Gap between filled and empty levels, maximum shift of a host atom and defect formation energy of point defects in crystals that contain hydrogen

This table covers 7 point defects in crystals that contain hydrogen. Listed are gap between filled and empty levels, maximum shift of a host atom and defect formation energy, calculated at the PBE level with VASP.

```
crystal,crystal structure,defect,gap between filled and empty levels (eV),max. shift of a host atom (Å),defect formation energy (eV)
LiScCoH5,P4/nmm,"Co-on-Li antisite, cell of 32 atoms",0.0,0.46,2.727
BaTiTe2H2,Pmm2,"Te vacancy (10-fold site), +0.75% biaxial strain in the (100) plane, cell of 23 atoms",0.1,0.71,1.548
MgMoH2O5,P-1,"Mg vacancy, cell of 35 atoms",3.4,2.41,8.225
GdH3O3,P6_3/m,"O vacancy, cell of 27 atoms",2.8,1.01,3.826
MgZnH4O4,–,"O vacancy (3-fold site), sheet, cell of 19 atoms",2.6,0.93,3.735
ZrV2H2O6,–,"H vacancy, sheet, cell of 32 atoms",1.0,0.10,0.439
MgH2SeO5,C2/c,"Se-on-Mg antisite, cell of 36 atoms",1.6,0.86,7.525
```

Gap between filled and empty levels and maximum shift of a host atom tend to rise together: where gap between filled and empty levels is larger, maximum shift of a host atom is usually larger. The H vacancy in ZrV2H2O6 and the Co-on-Li antisite in LiScCoH5 do not fit this pattern. Gap between filled and empty levels is larger for the H vacancy in ZrV2H2O6 (1.0 eV against 0.0 eV), while its maximum shift of a host atom is smaller (0.10 Å against 0.46 Å). Of the crystals, 3 contain magnesium. Their gap between filled and empty levels averages 2.5 eV, against 1.0 eV for the remainder. The largest gap between filled and empty levels in the table belongs to the Mg vacancy in MgMoH2O5 at 3.4 eV, the smallest to the Co-on-Li antisite in LiScCoH5 at 0.0 eV. All defects are neutral, and the energies refer to exchange of atoms with the pure elements.